## Crystals of the Cu3Au type that contain iridium: transverse speed of sound, bulk modulus and lattice parameter a

The table lists transverse speed of sound, bulk modulus and lattice parameter a for 13 crystals of the Cu3Au type that contain iridium, calculated with PET-OMAD-S in UPET.

```
crystal  transverse speed of sound (km/s)  bulk modulus (GPa)  a (Å)
Al3Ir                                 2.4               195.1  3.852
Cu3Ir                                 2.2               195.3  3.642
Pd3Ir                                 2.5               226.1  3.854
ZrIr3                                 2.9               262.6  3.932
HfIr3                                 2.7               273.0  3.922
AgIr3                                 2.4               273.2  3.881
TiIr3                                 3.1               295.4  3.831
CuIr3                                 2.5               296.6  3.786
NbIr3                                 3.2               304.2  3.884
VIr3                                  3.3               323.2  3.794
PdIr3                                 2.9               329.0  3.837
RhIr3                                 3.4               367.4  3.817
Ir3Ru                                 3.6               373.1  3.813
```

Of all entries, Ir3Ru shows the highest bulk modulus (373.1 GPa) and Al3Ir the lowest (195.1 GPa). Bulk modulus and transverse speed of sound tend to rise together: where bulk modulus is higher, transverse speed of sound is usually higher. An exception: CuIr3 has a higher bulk modulus than ZrIr3 (296.6 GPa, 262.6 GPa), while its transverse speed of sound of 2.5 km/s is lower than the 2.9 km/s of ZrIr3. In the series TiIr3 295.4 GPa, ZrIr3 262.6 GPa, HfIr3 273.0 GPa, bulk modulus goes up at some steps and down at others.